### Computed band gap, elastic constant C33 and lattice parameter a of crystals of space group P6_3mc that contain sulfur

For 6 crystals of space group P6_3mc that contain sulfur, the band gap, elastic constant C33 and lattice parameter a were calculated with PBE+D3(BJ), using GPAW, and are given in the following table.

\begin{tabular}{lrrr}
\hline
crystal & band gap (eV) & C33 (GPa) & a (Å) \\
\hline
WSeS & 0.80 & 69.4 & 3.21 \\
ReSeS & 0.00 & 67.3 & 3.13 \\
GaInS2 & 0.99 & 40.4 & 3.73 \\
Al2SeS & 1.21 & 37.8 & 3.64 \\
GeSeS & 0.00 & 34.4 & 3.50 \\
SnS2 & 1.08 & 31.7 & 3.66 \\
\hline
\end{tabular}

Crystals with a larger lattice parameter a tend to have a larger band gap as well. A counterexample is provided by GaInS2 and Al2SeS. The lattice parameter a is 3.73 Å for GaInS2 and 3.64 Å for Al2SeS, so that of GaInS2 is larger. The band gap is 0.99 eV for GaInS2 and 1.21 eV for Al2SeS, so that of GaInS2 is smaller. The lattice parameter a ranges from 3.13 Å for ReSeS to 3.73 Å for GaInS2.